**Films that contain lithium: work function and density of states near the Fermi level**

We begin with a table of 17 films that contain lithium and their work function and density of states near the Fermi level. The values come from calculations with r2SCAN, carried out in VASP. These calculations start from structures that had been relaxed with PBE, not with the method used for the values themselves.

```
crystal,crystal structure,film,work function (eV),DOS within 0.2 eV of the Fermi level (states/eV per atom)
LiInAg2(110),Heusler,4.7 Å,3.741,0.59
Li2NiAuO4(100),I-4m2,6.5 Å,4.921,0.30
Li2AgP(0001),P6_3/mmc,15.3 Å,2.087,0.05
LiYGa4(11-20),P-6m2,4.4 Å,4.133,0.63
Li2Y3Ga4(11-20),–,"13 Å, Li at the surface",3.680,0.73
Li3Hg(110),Fm-3m,4.6 Å,3.077,0.52
Li3Al2(0001),R-3m,18.8 Å,4.296,0.36
Li5Al4(11-20),P-3m1,6.7 Å,4.070,0.40
LiFeAs(100),P4/nmm,3.8 Å,4.431,0.47
Li2F(11-20),CdI2 type,5.8 Å,2.535,0.14
KLi2Bi(0001),–,"8 Å, K at the surface",1.844,0.20
LiPd2Sb(110),Heusler,9.0 Å,4.206,0.48
LiAg3Pd2H4(010),Amm2,6.9 Å,4.504,0.13
LiPd3(111),Cu3Au type,4.5 Å,4.745,1.02
Li2HfAg3(110),–,"13 Å, Hf at the surface",3.928,0.50
LiNiO2(001),I4_1/amd,4.2 Å,5.493,0.53
LiZn3(0001),P6_3/mmc,8.7 Å,4.203,0.29
```

No clear connection between the work function and the density of states near the Fermi level can be seen among the crystals listed. The density of states near the Fermi level of LiPd3(111), 1.02 states/eV per atom, is the highest in the table, while that of Li2AgP(0001), 0.05 states/eV per atom, is the lowest.